The following band gaps of 12 crystals that contain germanium come from calculations I ran in GPAW with LDA. All structures used here had first been relaxed with r2SCAN. Unlike the other columns, the mean atomic mass is fixed by the formula.

| crystal | structure | mean atomic mass (u) | band gap (eV) |
|---|---|---|---|
| Hf3Rh3Si2Ge | P-6 | 108.1 | 0.00 |
| Pd2SiGe | Pmc2_1 | 78.4 | 0.00 |
| HfGeO4 | P4/nbm | 52.5 | 3.87 |
| Ge5Sn3 | Pm | 89.9 | 0.00 |
| Zn3SiGe2N6 | C2/m | 37.8 | 1.00 |
| Si5Ge4PbC2 | Cm | 55.2 | 0.00 |
| ZrTi2GeO8 | Cm | 32.3 | 2.52 |
| GeTe | R3m | 100.1 | 0.55 |
| SrGeH2O4 | I-42d | 28.3 | 4.16 |
| Si2GePbO8 | P3m1 | 38.7 | 0.86 |
| CrCo2Ge | Heusler | 60.6 | 0.00 |
| Sc2GeTe3Se | Imm2 | 89.2 | 0.15 |

Taking only the 4 crystals that contain oxygen, the mean band gap is 2.85 eV, compared with 0.21 eV for all other entries. I see a general tendency for the mean atomic mass to decrease as the band gap increases. GeTe goes against this. Its band gap is larger than that of Si5Ge4PbC2 (0.55 eV against 0.00 eV), yet its mean atomic mass is higher (100.1 u against 55.2 u).